## Calculated formation energy, volume per atom and density of crystals of space group Im-3

We calculate the formation energy, volume per atom and density of 9 crystals of space group Im-3 with PBE, using VASP, and collect the results in the table below. Unlike the other values, the mean atomic mass follows directly from the formula.

| crystal | formation energy (eV/atom) | volume per atom (Å³) | density (g/cm³) | mean atomic mass (u) |
|---|---|---|---|---|
| CaCu3Os4O12 | −0.98 | 10.7 | 9.18 | 59.18 |
| CaV4Cu3O12 | −1.96 | 9.8 | 5.29 | 31.32 |
| CoP3 | −0.53 | 14.4 | 4.39 | 37.96 |
| CaCu3Pt4O12 | −0.75 | 11.0 | 9.11 | 60.15 |
| FeSb3 | −0.03 | 24.1 | 7.24 | 105.28 |
| LaRu4P12 | −0.71 | 15.7 | 5.71 | 53.82 |
| RhSb3 | −0.39 | 25.7 | 7.57 | 117.05 |
| Al12Mo | −0.12 | 16.8 | 3.20 | 32.29 |
| SrFe4Sb12 | −0.17 | 23.0 | 7.51 | 104.24 |

RhSb3 shows the largest volume per atom in the table, at 25.7 Å³, while CaV4Cu3O12 has the smallest, at 9.8 Å³. In most cases, a higher formation energy goes together with a larger volume per atom. Compare Al12Mo with RhSb3: Al12Mo has the higher formation energy, −0.12 eV/atom against −0.39 eV/atom, while its volume per atom of 16.8 Å³ is smaller than the 25.7 Å³ of RhSb3. The 3 crystals that contain antimony have a mean volume per atom of 24.3 Å³, the others one of 13.1 Å³.